## Table of Debye temperature, bulk modulus and maximum zone-centre phonon frequency without LO shift: crystals of space group Pmmm

We ran SevenNet-l3i5 calculations in SevenNet for 13 crystals of space group Pmmm, and the table shows the resulting Debye temperature, bulk modulus and maximum zone-centre phonon frequency without LO shift.

```
crystal     elastic Debye temperature (K)  bulk modulus (GPa)  max. phonon at Γ, no LO shift (cm⁻¹)
Pd2Pt2GeSn                            181               120.4                                210.53
InCuAgPt                              198               126.0                                173.72
Pd2Pt2SiGe                            205               164.2                                338.96
GaCuAgPt                              216               143.9                                191.47
AlCuAgPt                              260               153.1                                235.42
MnFeNiPt                              308               156.6                                229.74
CoNi2Pt                               363               228.8                                250.42
Mn3Ni7PdPt                            380               180.8                                272.56
FeCoPd2                               412               185.5                                270.15
SiGePb2O8                             455               150.7                                732.54
Fe3CoNi8                              465               196.5                                274.81
TiNbV2O8                              500               224.5                                756.16
HfTi2SiO8                             644               227.4                                862.74
```

There is a general trend in the table for the bulk modulus to be higher where the Debye temperature is higher. The trend does not hold for SiGePb2O8 and Pd2Pt2SiGe. SiGePb2O8 has a higher Debye temperature than Pd2Pt2SiGe (455 K and 205 K). Its bulk modulus of 150.7 GPa is still lower than the 164.2 GPa of Pd2Pt2SiGe. The highest bulk modulus in this set belongs to CoNi2Pt (228.8 GPa). The lowest belongs to Pd2Pt2GeSn (120.4 GPa).